Using MACE at the MACE-MPA-0 level, I obtained the maximum shift of a host atom and defect formation energy of 8 oxygen interstitials, as listed below.

| crystal | crystal structure | defect | max. shift of a host atom (Å) | defect formation energy (eV) |
|---|---|---|---|---|
| GaCu2BSe4 | I-4 | O interstitial, cell of 33 atoms | 0.81 | −1.282 |
| ScInO3 | P6_3/mmc | O interstitial, cell of 31 atoms | 0.69 | 1.066 |
| Al2Cu | CdI2 type | O interstitial, cell of 28 atoms | 0.42 | −3.994 |
| Si | Ia-3 | O interstitial, cell of 33 atoms | 0.42 | −2.709 |
| YScAlN3 | C2/m | O interstitial, cell of 37 atoms | 0.36 | 0.425 |
| Zr4C3N | R-3m | O interstitial, cell of 33 atoms | 0.16 | 0.087 |
| Ta2BP | R-3m | O interstitial, cell of 29 atoms | 0.16 | −0.376 |
| La | fcc | O interstitial, cell of 37 atoms | 0.09 | −5.922 |

In this table the O interstitial in ScInO3 has the highest defect formation energy, 1.066 eV, and the O interstitial in La the lowest, −5.922 eV. No clear tendency links the maximum shift of a host atom to the defect formation energy among these crystals.